Values of transverse speed of sound and volume per atom obtained for crystals that contain indium

The table below lists the transverse speed of sound and volume per atom of 12 crystals that contain indium, as calculated with PET-MAD-S 1.6 in UPET.

```
crystal             transverse speed of sound (km/s)  volume per atom (Å³)
Ga2InAsP2 (I-4m2)                               2.87                  22.9
YSc4AlIn2N8 (C2/m)                              4.63                  11.7
Al3In3Sb4N2 (P3m1)                              2.05                  25.0
GaInSb2 (F-43m)                                 2.06                  32.0
In5Sb3As2 (R3m)                                 1.95                  32.3
AlGa3In2P6 (Cm)                                 3.16                  22.1
In4Se3S (Pm-3m)                                 1.91                  24.6
GaIn2As2N (I-4m2)                               2.51                  21.8
Sc2Al3InN6 (C2/m)                               5.74                  10.2
GaInN2 (P4/mmm)                                 3.92                  11.1
GaInSbAs (P3m1)                                 2.27                  28.8
In4AsPN2 (P-42m)                                2.42                  20.7
```

The highest transverse speed of sound in the table was that of Sc2Al3InN6 (5.74 km/s), and the lowest was that of In4Se3S (1.91 km/s). Crystals with a higher transverse speed of sound tended to have a smaller volume per atom. One exception was GaInSb2, whose transverse speed of sound of 2.06 km/s was higher than the 1.91 km/s of In4Se3S, while its volume per atom, 32.0 Å³, was larger than that of In4Se3S, 24.6 Å³. The 4 crystals that contain aluminium had a mean transverse speed of sound of 3.90 km/s, compared with 2.49 km/s for the others.